The table below lists the density and effective electron mass of 8 crystals that contain copper, calculated with PBEsol in VASP.

```
crystal        structure  density (g/cm³)  electron mass (mₑ)
Zn2AlCuTe4         I-42m              5.5                0.09
Mg2GaCuSe4         I-42m              4.3                0.12
Al4Cu4TeSe3S4         P1              4.4                0.17
Cu3AgCl4           P-43m              4.5                0.19
CaYCu3S4           P-43m              3.8                0.26
CuSeCN               R3m              3.6                0.48
Cs6CuAgO2          P-6m2              4.4                0.56
Cs2ScCuCl6         P-3m1              3.6                1.50
```

On the whole, the density tends to be lower where the effective electron mass is larger. Compare Cu3AgCl4 and Mg2GaCuSe4: the effective electron mass is larger for Cu3AgCl4 (0.19 mₑ, against 0.12 mₑ), but the density is higher (4.5 g/cm³, against 4.3 g/cm³). Cs6CuAgO2 and CaYCu3S4 go against the tendency as well: Cs6CuAgO2 has the larger effective electron mass (0.56 mₑ against 0.26 mₑ), yet its density of 4.4 g/cm³ is higher than the 3.8 g/cm³ of CaYCu3S4.